For 17 crystals of space group Immm that contain carbon, the table gives the lattice parameter b and Debye temperature, as calculated with PET-OMAD-S in UPET.

```
crystal    b (Å)  elastic Debye temperature (K)
KC         5.995                            227
TiTa2C3    4.390                            568
HfTa2C3    4.487                            500
Ti2VC3     4.232                            845
ZrTa2C3    4.506                            532
Ti3C2N     4.258                            888
Ta3NbSiC3  4.660                            461
Ta2NbC3    4.439                            518
Zr3CN2     4.587                            646
Ta2GeC     5.128                            335
Hf2TaC3    4.541                            518
Ta6VC7     4.408                            519
HfTa2V2C5  4.381                            586
HfTa6C7    4.460                            493
NbAl2C3    4.373                            738
Nb3V2CN4   4.261                            656
ZrTa6C7    4.468                            505
```

The lattice parameter b tends to be smaller where the Debye temperature is higher. An exception: the Debye temperature of Zr3CN2 is higher than that of Ta2NbC3 (646 K against 518 K), but its lattice parameter b is larger (4.587 Å against 4.439 Å). The tendency fails for Hf2TaC3 and HfTa6C7 too: with 518 K against 493 K, Hf2TaC3 has the higher Debye temperature, but with 4.541 Å against 4.460 Å, its lattice parameter b is larger than that of HfTa6C7. KC has the largest lattice parameter b in the table, 5.995 Å, and Ti2VC3 the smallest, 4.232 Å. Along TiTa2C3 4.390 Å, ZrTa2C3 4.506 Å, HfTa2C3 4.487 Å, where one element is replaced by the next in its group, the lattice parameter b goes up and down.